Calculated minimum direct gaps, crystals of three elements

The following table holds minimum direct gaps of 8 crystals of three elements, as computed with PBE in SIESTA. The structures come from an earlier relaxation with PBEsol, a different method from the one used here. The column of mean atomic mass comes from the chemical formula alone.

```
crystal	structure	minimum direct gap (eV)	mean atomic mass (u)
Hf2SnO6	I4/mmm	2.0	64
ScB2N3	Cmc2_1	0.9	18
BeCd3O4	P3m1	0.2	51
SiGe3O8	R-3	1.6	31
Na2Ag3Cl5	C2/m	2.1	55
KSbO3	R-3	3.0	42
Ge2SiN4	Cc	2.9	33
Na2PbO2	P2_12_12_1	2.4	57
```

For the minimum direct gap, KSbO3 leads the table with 3.0 eV, and BeCd3O4 comes last with 0.2 eV. We find no clear link between the mean atomic mass and the minimum direct gap for these crystals.